This table collects calculated minimum optical phonon frequency, minimum direct gap, maximum zone-centre phonon frequency without LO shift and formation energy for 6 crystals that contain zinc, obtained with PBE+D3(BJ) in Quantum ESPRESSO.

\begin{tabular}{lrrrrr}
\hline
crystal & structure & min. optical phonon at Γ (cm⁻¹) & minimum direct gap (eV) & max. phonon at Γ, no LO shift (cm⁻¹) & formation energy (eV/atom) \\
\hline
CaZnCl4 & P2/m & 57 & 3.808 & 285.4 & -1.8569 \\
MgZnH4O4 & C2/m & 143 & 3.377 & 3806.8 & -1.4697 \\
ZnCd2Cl6 & P-3m1 & 18 & 3.599 & 248.9 & -1.1783 \\
Zn2BrCl3 & P3m1 & 22 & 3.215 & 267.6 & -1.1424 \\
ZnCdI2Br2 & Pmm2 & 24 & 2.036 & 211.4 & -0.9234 \\
ZnPbNCl & P3m1 & 43 & 1.796 & 700.0 & -0.2093 \\
\hline
\end{tabular}

The highest minimum optical phonon frequency in the table belongs to MgZnH4O4, at 143 cm⁻¹, and the lowest to ZnCd2Cl6, at 18 cm⁻¹. In general, the minimum optical phonon frequency is higher where the maximum zone-centre phonon frequency without LO shift is higher. ZnCd2Cl6 has a higher maximum zone-centre phonon frequency without LO shift than ZnCdI2Br2, 248.9 cm⁻¹ against 211.4 cm⁻¹. Its minimum optical phonon frequency is nevertheless lower, 18 cm⁻¹ against 24 cm⁻¹. These results do not establish that every crystal listed can be synthesised. Some of the crystals are known only from calculations.